Below are the density, bulk modulus, mean nearest-neighbour distance and shear modulus of 7 crystals that contain bromine. None of these values is measured: each was calculated with r2SCAN+D3(BJ), using the unnamed code.

```
crystal,density (g/cm³),bulk modulus (GPa),mean nearest-neighbour distance (Å),shear modulus (GPa)
ThCa2HfBr12 (Pmm2),5.30,24.4,2.8786,12
ThCaBr6 (Pmma),5.34,24.6,2.9694,12
CuH12C4Br2N20 (P4nc),2.26,17.5,1.2352,5
HgH4C3Br2N (P-1),4.10,11.6,1.5163,5
LiAsBr4 (C2/m),4.21,17.8,2.6543,10
CaHfBr6 (Pmma),5.33,25.4,2.8066,12
Na6CdBr8 (Fm-3m),3.66,20.9,2.8717,13
```

On the whole, the density is higher where the bulk modulus is higher. The trend does not hold everywhere. Compare CuH12C4Br2N20 and HgH4C3Br2N, with a bulk modulus of 17.5 GPa and 11.6 GPa respectively. Although CuH12C4Br2N20 has the higher bulk modulus, its density of 2.26 g/cm³ is lower than the 4.10 g/cm³ found for HgH4C3Br2N. CaHfBr6 has the highest bulk modulus in the table, at 25.4 GPa, whereas the lowest bulk modulus belongs to HgH4C3Br2N, at 11.6 GPa.